### Calculated minimum optical phonon frequency and formation energy of crystals of space group Amm2

This table gives calculated values of the minimum optical phonon frequency and formation energy for 13 crystals of space group Amm2. The calculations used SevenNet-l3i5 as implemented in SevenNet. The column for mean atomic mass is derived from the formula rather than from the calculations.

```
crystal,mean atomic mass (u),min. optical phonon at Γ (cm⁻¹),formation energy (eV/atom)
Ca2TiSnO6,34.27,-36.8,-2.5905
RbTaO3,62.88,60.5,-2.5691
KZr2BiO6,52.65,-27.6,-2.5588
LaTaPb2O6,83.03,10.4,-2.2587
CaTaNb2O6,50.28,43.7,-2.2259
ZrSn2Pb3O9,72.95,-47.6,-1.7346
Al3CoNiPt,65.61,51.7,-0.7410
Ni2Pd3PtSi3,79.55,73.5,-0.6776
TiIrSi4,58.74,62.6,-0.4377
Fe2WB3,54.66,108.7,-0.3763
YNbCoAu,109.43,-96.8,-0.1727
CoPtB2,68.91,-167.5,-0.0426
Cu5AgPb2,105.00,48.2,0.1763
```

Among these crystals, the minimum optical phonon frequency is highest for Fe2WB3 and lowest for CoPtB2, at 108.7 cm⁻¹ and -167.5 cm⁻¹ respectively. No consistent pattern links the mean atomic mass to the minimum optical phonon frequency in these data.

Imaginary phonon frequencies appear in the table as negative values. Wherever they occur, the structure in its present form is not stable.